# Computed volume per atom and formation energy for crystals that contain tin

The table lists the calculated volume per atom and formation energy of 15 crystals that contain tin. All values were obtained with rev-vdW-DF2 in VASP 6.6.1.

```
crystal       structure  volume per atom (Å³)  formation energy (eV/atom)
BaSn2O3          P4/nmm                  22.4                       -1.71
SnO              Pmn2_1                  19.0                       -1.37
TiSnSe2S2          P3m1                  22.6                       -0.83
W2MoSnS8          P-6m2                  19.0                       -0.71
TiVSnSe6           P3m1                  22.6                       -0.67
Ti2MoSn2Se10         C2                  23.3                       -0.64
Nb2PtSnSe8         P3m1                  23.0                       -0.56
Sn8Se7S              Cm                  26.9                       -0.49
HfTaSnTe6          P3m1                  29.7                       -0.37
CdSnTeS            Amm2                  26.8                       -0.36
GeSnSe2          P2_1/m                  25.6                       -0.35
GeSnSe2          Cmc2_1                  25.7                       -0.34
SnTe          rock salt                  32.3                       -0.31
W2Sn2Se7S          P3m1                  22.5                       -0.25
VSnTe3Se           P3m1                  27.2                       -0.15
```

The volume per atom of BaSn2O3 is 22.4 Å³, close to the 22.6 Å³ of TiSnSe2S2, whereas the formation energy is -1.71 eV/atom for BaSn2O3 and -0.83 eV/atom for TiSnSe2S2. In general, a larger volume per atom is accompanied by a higher formation energy. One deviation from the trend is found when Sn8Se7S is compared with W2Sn2Se7S: with a larger volume per atom (26.9 Å³ against 22.5 Å³), Sn8Se7S nevertheless has a formation energy that is lower (-0.49 eV/atom against -0.25 eV/atom).

No conclusion about the synthesis of all of these crystals can be drawn from calculations of this type, and some of them have been described only on paper.